Calculated mean nearest-neighbour distance, minimum optical phonon frequency, maximum zone-centre phonon frequency without LO shift and density of states near the Fermi level for crystals of space group Pm-3m

The table lists the mean nearest-neighbour distance, minimum optical phonon frequency, maximum zone-centre phonon frequency without LO shift and density of states near the Fermi level of 14 crystals of space group Pm-3m, all calculated with r2SCAN in VASP 6.6.1.

| crystal | mean nearest-neighbour distance (Å) | min. optical phonon at Γ (cm⁻¹) | max. phonon at Γ, no LO shift (cm⁻¹) | DOS within 0.2 eV of the Fermi level (states/eV per atom) |
|---|---|---|---|---|
| Lu3InC | 2.581 | 92.83 | 402.2 | 0.09 |
| Sc3PbB | 2.532 | 108.42 | 474.2 | 0.21 |
| HfIn3N4 | 2.337 | 100.92 | 484.0 | 0.26 |
| Lu3InN | 2.528 | 111.67 | 440.8 | 0.38 |
| Y3InN | 2.604 | 114.54 | 407.5 | 0.39 |
| La3InN | 2.781 | 82.04 | 292.4 | 0.43 |
| NbV3C4 | 2.126 | 211.29 | 716.9 | 0.54 |
| GaCd3N | 2.487 | -42.51 | 375.1 | 0.54 |
| Ti3AlC | 2.258 | 219.96 | 694.4 | 0.57 |
| Sc3InO | 2.406 | 152.69 | 455.2 | 0.66 |
| Sc3AlO | 2.372 | 230.00 | 497.5 | 0.66 |
| CeB6 | 1.837 | 181.88 | 1302.0 | 0.69 |
| CdNi3C | 2.074 | 130.40 | 531.3 | 0.79 |
| Cr3GaN | 2.059 | 94.03 | 695.2 | 0.92 |

Crystals with a larger mean nearest-neighbour distance tend to have a lower density of states near the Fermi level. La3InN and Sc3PbB provide a counterexample. The mean nearest-neighbour distance of La3InN is larger (2.781 Å against 2.532 Å), but the density of states near the Fermi level of La3InN is higher (0.43 states/eV per atom against 0.21 states/eV per atom). Another counterexample follows from comparing GaCd3N with HfIn3N4. Although the mean nearest-neighbour distance of GaCd3N is larger (2.487 Å against 2.337 Å), the density of states near the Fermi level of GaCd3N is higher, with 0.54 states/eV per atom compared with 0.26 states/eV per atom for HfIn3N4. At 0.92 states/eV per atom, the density of states near the Fermi level of Cr3GaN is the highest in the table. At the other end stands Lu3InC, whose density of states near the Fermi level of 0.09 states/eV per atom is the lowest. The comparison of HfIn3N4 with Sc3AlO shows that a similar mean nearest-neighbour distance (2.337 Å and 2.372 Å) does not imply a similar density of states near the Fermi level (0.26 states/eV per atom and 0.66 states/eV per atom). If we separate the 6 crystals that contain indium from the rest, their mean density of states near the Fermi level is 0.37 states/eV per atom, compared with 0.61 states/eV per atom for the rest. In the table of phonon frequencies, a negative entry stands for an imaginary frequency, and such a frequency tells us that the structure is not stable in this form.